# Results for formation energy and mean nearest-neighbour distance of crystals that contain hafnium

This table contains 9 crystals that contain hafnium. Their formation energy and mean nearest-neighbour distance were computed in MACE 0.3.16 with MACE-MPA-0. Unlike the other columns, the mean atomic mass follows directly from the formula.

| crystal | structure | formation energy (eV/atom) | mean nearest-neighbour distance (Å) | mean atomic mass (u) |
|---|---|---|---|---|
| HfW | Cmmm | 0.15 | 2.8772 | 181.2 |
| ZrHf5C6 | C2/m | -1.00 | 2.3228 | 88.0 |
| HfNbVN3 | I4mm | -1.29 | 2.1088 | 60.7 |
| Hf2Sn3O10 | Cmmm | -2.55 | 2.0905 | 58.2 |
| ZrHfCr2C2N2 | P3m1 | -0.45 | 2.1336 | 53.2 |
| HfGeO4 | P-4m2 | -2.53 | 1.9429 | 52.5 |
| Zr2HfSnO8 | Amm2 | -3.07 | 2.0675 | 50.6 |
| Zr4HfO10 | R-3m | -3.49 | 2.2163 | 46.9 |
| HfTiSi6O16 | C2 | -3.04 | 1.6499 | 27.1 |

The largest mean nearest-neighbour distance in the table is found for HfW (2.8772 Å), the smallest for HfTiSi6O16 (1.6499 Å). Where the mean atomic mass is higher, the mean nearest-neighbour distance is mostly larger too. One exception is given by Hf2Sn3O10, whose mean atomic mass (58.2 u) is higher than that of Zr4HfO10 (46.9 u) while its mean nearest-neighbour distance (2.0905 Å) is smaller than that of Zr4HfO10 (2.2163 Å).